**Crystals of two elements compared by formation energy and volume per atom**

The following 17 crystals of two elements were calculated with PET-MAD-S 1.6, using UPET 0.3.1. For each crystal the table shows the formation energy and volume per atom.

```
crystal	structure	formation energy (eV/atom)	volume per atom (Å³)
Zn2Be	Amm2	0.1223	12.1
Cu3Pt	C2/m	-0.1168	12.6
WMo	CsCl type	0.0047	15.9
AgPd	R-3m	-0.0462	16.0
W7Mo	Pm-3	0.1276	16.1
Al2Ga	Immm	0.0549	16.2
Al2Ru	antifluorite	-0.3444	16.7
Ta3Mo	P2/m	-0.0654	17.5
CuSe	zinc blende	-0.2017	20.0
Si3Ge	R3m	0.0035	20.8
Mg2Sb	antifluorite	-0.2775	26.8
SrIn3	Cu3Au type	-0.3928	27.9
InPb	R-3m	0.0137	28.8
Th2Sn	I4/mcm	-0.5408	30.5
TlCl	rock salt	-1.1933	33.4
CdTe	wurtzite	-0.5794	35.2
BaPb	Cmcm	-0.8075	42.1
```

The formation energy is highest for W7Mo (0.1276 eV/atom) and lowest for TlCl (-1.1933 eV/atom). The volume per atom and the formation energy tend to move in opposite directions here: a larger volume per atom usually comes with a lower formation energy. Compare InPb with Al2Ru. Although InPb has the larger volume per atom (28.8 Å³ versus 16.7 Å³), its formation energy of 0.0137 eV/atom is higher than the -0.3444 eV/atom of Al2Ru. Of the crystals in the table, 3 contain molybdenum. Their mean formation energy is 0.0223 eV/atom, while the others average -0.3076 eV/atom.